## Computed electron affinity and ionisation energy, sheets that contain selenium

Here we list 12 sheets that contain selenium together with their electron affinity and ionisation energy. The values are results of PBE calculations that we run in GPAW 26.7.0. We relax the crystal structures with PBE+D3(BJ) before these calculations.

| crystal | form | electron affinity (eV) | ionisation energy (eV) |
|---|---|---|---|
| ZrHfSnSe6 | single layer | 5.6 | 5.733 |
| HfSn3Se8 | 2 layers | 5.6 | 5.659 |
| GeSn2Se6 | single layer | 5.3 | 5.823 |
| Sn3Se4S2 | 2 layers | 5.1 | 5.766 |
| HfSeS | 2 layers | 5.1 | 5.698 |
| SnSe2 | 3 layers | 5.0 | 5.695 |
| PtSnSe4 | 2 layers | 4.8 | 5.342 |
| PtSe2 | 2 layers | 4.6 | 4.804 |
| Sc2CdSe4 | parallel, Se over a deeper Se | 4.1 | 5.424 |
| MoSe2 | 5 layers | 4.1 | 4.933 |
| InSe | single layer | 4.1 | 5.777 |
| Ga3InSe2S2 | single layer | 3.8 | 5.771 |

At the top of the range for ionisation energy stands GeSn2Se6 with 5.823 eV. At the bottom stands PtSe2 with 4.804 eV. Across the table, electron affinity and ionisation energy vary without a clear pattern between them.